Computed electron affinity, surface energy and minimum direct gap: films with (110) faces

This page collects calculated electron affinity, surface energy and minimum direct gap for 13 films with (110) faces. The calculations were carried out in VASP 6.6.1 at the PBEsol level.

```
crystal       crystal structure    film  electron affinity (eV)  surface energy (J/m²)  minimum direct gap (eV)
Hg2TeSe(110)             Pmc2_1   3.9 Å                    4.25                    0.1                      0.9
SrMgSe2(110)             P4/mmm   8.9 Å                    3.60                    0.3                      0.9
Ga2AsP(110)               I-42d   9.8 Å                    4.36                    0.8                      1.1
AlAs(110)           zinc blende  10.1 Å                    4.67                    0.8                      1.2
AlP(110)            zinc blende  13.6 Å                    4.77                    1.0                      1.3
CdTe(110)           zinc blende   9.2 Å                    3.82                    0.3                      1.4
InAs(110)           zinc blende   4.4 Å                    3.60                    0.5                      1.6
GaInP2(110)               I-42d   8.0 Å                    4.07                    0.8                      1.6
AlGaO3(110)                C2/m  11.6 Å                    3.97                    2.1                      2.0
YbH2(110)                  Pnma   5.9 Å                    1.79                    1.0                      2.6
RbKIBr(110)              P4/mmm  10.4 Å                    1.70                    0.1                      4.1
CaBrCl(110)                P2/m  10.6 Å                    2.35                    0.3                      4.5
CsCl(110)             rock salt   4.9 Å                    1.17                    0.2                      4.5
```

Crystals with a larger minimum direct gap tend to have a smaller electron affinity. This does not hold for every pair. AlP(110) has a larger minimum direct gap than SrMgSe2(110) (1.3 eV against 0.9 eV), but a larger electron affinity (4.77 eV against 3.60 eV).